Crystals of space group P-4m2 that contain selenium compared by lattice parameter a and formation energy

VASP calculations with r2SCAN give the lattice parameter a and formation energy of the 18 crystals of space group P-4m2 that contain selenium listed here. Such calculations do not show whether all of these crystals can be made, and some exist only on paper.

| crystal | a (Å) | formation energy (eV/atom) |
|---|---|---|
| Zr3HfSe8 | 4.6227 | -1.2681 |
| ZrHfSe4 | 4.6091 | -1.2463 |
| ZrTiSe4 | 4.5475 | -1.0769 |
| Be2SeS | 3.5509 | -1.0681 |
| LiInSe2 | 4.1510 | -1.0540 |
| HfTiSe4 | 4.5230 | -1.0393 |
| Li2CrSe2 | 4.2070 | -1.0318 |
| CsKMgSe2 | 4.8542 | -1.0205 |
| MgHgSe2 | 4.3152 | -0.8451 |
| Li2NbSe2 | 4.1579 | -0.7202 |
| MgCu2Se2 | 4.3123 | -0.5798 |
| InCuSe2 | 4.1261 | -0.5593 |
| CdPbSe2 | 4.5216 | -0.5557 |
| In3AgAs2Se2 | 4.2904 | -0.4549 |
| In3CuSb2Se2 | 4.4522 | -0.3523 |
| In3AgSb2Se2 | 4.5063 | -0.3520 |
| HgPbSe2 | 4.5703 | -0.3190 |
| In3AgSe2N2 | 3.8113 | -0.2244 |

The formation energy appears unrelated to the lattice parameter a within this set.